# Crystals that contain lead compared by Young's modulus, Poisson's ratio and density

The table collects MACE-MPA-0 results from MACE 0.3.16 for the Young's modulus, Poisson's ratio and density of 6 crystals that contain lead.

```json
[
  {"crystal": "Si4Ge4SnPb3", "structure": "Cm", "Young's modulus (GPa)": 51, "Poisson's ratio": 0.3322, "density (g/cm³)": 5.8},
  {"crystal": "Li4MgRh2Pb", "structure": "R3m", "Young's modulus (GPa)": 54, "Poisson's ratio": 0.3337, "density (g/cm³)": 6.0},
  {"crystal": "RhPb", "structure": "R-3m", "Young's modulus (GPa)": 56, "Poisson's ratio": 0.3795, "density (g/cm³)": 12.7},
  {"crystal": "SrCa2PbO", "structure": "P4/mmm", "Young's modulus (GPa)": 88, "Poisson's ratio": 0.2059, "density (g/cm³)": 5.2},
  {"crystal": "Ca3PbO", "structure": "Pm-3m", "Young's modulus (GPa)": 96, "Poisson's ratio": 0.2002, "density (g/cm³)": 4.8},
  {"crystal": "La2TiPbO6", "structure": "R-3", "Young's modulus (GPa)": 104, "Poisson's ratio": 0.3216, "density (g/cm³)": 6.8}
]
```

Of all crystals listed, RhPb shows the highest density, at 12.7 g/cm³, while Ca3PbO shows the lowest, at 4.8 g/cm³. In most cases, the crystal with the higher density also has the higher Poisson's ratio. La2TiPbO6 departs from this trend: its density is higher than that of Si4Ge4SnPb3 (6.8 g/cm³ against 5.8 g/cm³), yet its Poisson's ratio is lower (0.3216 against 0.3322).